# Table of maximum shift of a host atom, outward shift of the neighbours and defect formation energy for titanium vacancies

The table lists maximum shift of a host atom, outward shift of the neighbours and defect formation energy for 10 titanium vacancies. All values were calculated at the PBEsol level with VASP 6.6.1.

\begin{tabular}{lrrrrr}
\hline
crystal & crystal structure & defect & max. shift of a host atom (Å) & mean outward shift of neighbours (Å) & defect formation energy (eV) \\
\hline
Ba2TiO4 & I4/mmm & Ti vacancy, cell of 34 atoms & 0.4 & 0.24 & 14.16 \\
KLaTi2O6 & P4/mmm & Ti vacancy, cell of 39 atoms & 0.2 & 0.11 & 14.79 \\
Ti5CN4 & C2/m & Ti vacancy (next to 2 C and 4 N), cell of 29 atoms & 0.1 & 0.07 & 4.85 \\
ZrTiH4 & C2/m & Ti vacancy, cell of 23 atoms & 0.1 & 0.04 & 2.87 \\
Ti3NbC2 & Imm2 & Ti vacancy (site 3 of 3), cell of 23 atoms & 0.1 & 0.03 & 4.81 \\
TiTaAl6 & Cmmm & Ti vacancy, cell of 31 atoms & 0.1 & 0.00 & 2.31 \\
Ti2Al12WMo & I4/mmm & Ti vacancy, cell of 31 atoms & 0.1 & -0.02 & 2.86 \\
TiRh3 & Cu3Au type & Ti vacancy, cell of 31 atoms & 0.0 & -0.02 & 5.12 \\
ZrTi3Si8 & C222 & Ti vacancy (10-fold site), cell of 35 atoms & 0.1 & -0.03 & 4.13 \\
TiZn3 & Cu3Au type & Ti vacancy, cell of 31 atoms & 0.1 & -0.06 & 2.18 \\
\hline
\end{tabular}

The outward shift of the neighbours ranges from -0.06 Å for the Ti vacancy in TiZn3 to 0.24 Å for the Ti vacancy in Ba2TiO4. A higher defect formation energy mostly goes with a larger outward shift of the neighbours here. Compare the Ti vacancy in TiRh3 (defect formation energy 5.12 eV, outward shift of the neighbours -0.02 Å) with the Ti vacancy in ZrTiH4 (defect formation energy 2.87 eV, outward shift of the neighbours 0.04 Å). Here the crystal with the higher defect formation energy has the smaller outward shift of the neighbours. Defect energies are given for atoms exchanged with the pure elements. The defects themselves are neutral.